Table of density and band gap, crystals that contain oxygen

Below, 13 crystals that contain oxygen with their density and band gap, each value calculated at the LDA level in SIESTA.

```
crystal	structure	density (g/cm³)	band gap (eV)
CdSn2O3	P4/nmm	6.1	0.000
Sb2PIO	P4/nmm	5.6	0.000
Mg2Zn3Cd3O8	P3m1	5.7	0.320
Nb2SbO7F	Amm2	5.5	0.615
SnPbO2	Pbcm	8.4	1.233
Ba2PbO4	I4/mmm	7.5	1.320
KNaTaNbO6	Pmmm	5.9	1.716
CdAs2O6	P-31m	6.0	1.875
Sr3PbO4	I4mm	6.9	2.044
BaSr3O4	Pm-3m	5.6	2.134
ZrTi3O8	C222	4.2	2.216
ZrHfPb2O6	R3m	9.3	2.837
SiGeO4	Pmma	2.4	3.817
```

I see no consistent connection between band gap and density in these data. Of all entries, ZrHfPb2O6 has the highest density, at 9.3 g/cm³. SiGeO4 has the lowest, at 2.4 g/cm³.